Calculated shear modulus, Poisson's ratio and Debye temperature for crystals that contain cobalt

Listed below are 8 crystals that contain cobalt together with their shear modulus, Poisson's ratio and Debye temperature, each obtained from a PET-OMat-S calculation in UPET.

| crystal | shear modulus (GPa) | Poisson's ratio | elastic Debye temperature (K) |
|---|---|---|---|
| CoPtRuSi6 (P-3m1) | 37.59 | 0.389 | 328.80 |
| Fe4Co3Ni (I4/mmm) | 43.95 | 0.380 | 342.84 |
| AlInCo4B4 (Cmmm) | 72.30 | 0.332 | 496.26 |
| MnCo2 (Fmmm) | 53.01 | 0.311 | 371.23 |
| CoW7 (Im-3m) | 121.89 | 0.306 | 347.58 |
| MnCoNi5Pt (Immm) | 88.23 | 0.290 | 420.77 |
| CoRhRu (Imm2) | 140.16 | 0.225 | 494.91 |
| FeCoPt2 (Cmmm) | 92.60 | 0.223 | 338.99 |

In terms of shear modulus, CoRhRu (140.16 GPa) and CoPtRuSi6 (37.59 GPa) mark the two ends of the range. As a rule, though not without exceptions, the crystals with a higher shear modulus are those with a lower Poisson's ratio. An exception is AlInCo4B4 compared with MnCo2: although the shear modulus of AlInCo4B4 is higher (72.30 GPa against 53.01 GPa), its Poisson's ratio is higher (0.332 against 0.311).

Whether every one of these crystals can actually be made is not something these calculations show. Some are known only on paper.